This record gives calculated band gaps for 6 crystals of space group C2/m that contain indium. The calculations were run in FLEUR with LDA. No calculation was needed for the mean atomic mass, which followed from the formula.

```json
[
  {"crystal": "InNiPt2", "band gap (eV)": 0.00, "mean atomic mass (u)": 140.9},
  {"crystal": "La2Sc2InN5", "band gap (eV)": 0.28, "mean atomic mass (u)": 55.3},
  {"crystal": "Al5In2", "band gap (eV)": 0.00, "mean atomic mass (u)": 52.1},
  {"crystal": "Y6GaInN8", "band gap (eV)": 0.73, "mean atomic mass (u)": 51.9},
  {"crystal": "Y2Sc2InN5", "band gap (eV)": 0.61, "mean atomic mass (u)": 45.3},
  {"crystal": "Sc2Al2InN5", "band gap (eV)": 1.09, "mean atomic mass (u)": 32.9}
]
```

A larger band gap mostly went together with a lower mean atomic mass. La2Sc2InN5 and Al5In2 went against this trend. La2Sc2InN5 had the larger band gap of the two (0.28 eV against 0.00 eV), yet its mean atomic mass was higher: 55.3 u against 52.1 u. Averaged over the 3 crystals that contain scandium, the band gap was 0.66 eV. For the rest it was 0.24 eV.

The LDA band gaps were expected to be somewhat smaller than measured ones, as is usual for this method.